Calculated band gap and maximum atomic spin moment for crystals with the spinel structure

Calculated with LAK in VASP, the band gap and maximum atomic spin moment of 9 crystals with the spinel structure are collected in the table below. The crystal structures had been relaxed with r2SCAN before these calculations. The column for mean atomic mass is derived from the formula alone.

| crystal | band gap (eV) | max. spin moment of an atom (μB) | mean atomic mass (u) |
|---|---|---|---|
| Cr2CdS4 | 1.610 | 3.1 | 49.23 |
| MnCr2S4 | 1.367 | 4.4 | 41.02 |
| MgCr2S4 | 1.917 | 3.1 | 36.65 |
| ZnCu2O4 | 0.574 | 1.0 | 36.64 |
| Cr2CoO4 | 2.025 | 2.9 | 32.42 |
| V2CoO4 | 0.000 | 2.7 | 32.12 |
| V2AlO4 | 0.000 | 2.2 | 27.55 |
| NaV2O4 | 0.000 | 1.5 | 26.98 |
| LiV2O4 | 0.000 | 1.4 | 24.69 |

With almost equal mean atomic mass (36.65 u for MgCr2S4, 36.64 u for ZnCu2O4), the two still differ clearly in band gap: 1.917 eV and 0.574 eV. As a rule, a higher mean atomic mass goes with a larger band gap in this table, though not in every case.

Compared with Cr2CoO4, MnCr2S4 has the higher mean atomic mass (41.02 u against 32.42 u), yet its band gap, at 1.367 eV against 2.025 eV, is smaller. Of the crystals in the table, 4 contain chromium. Their mean band gap is 1.730 eV, while the remaining ones average 0.115 eV.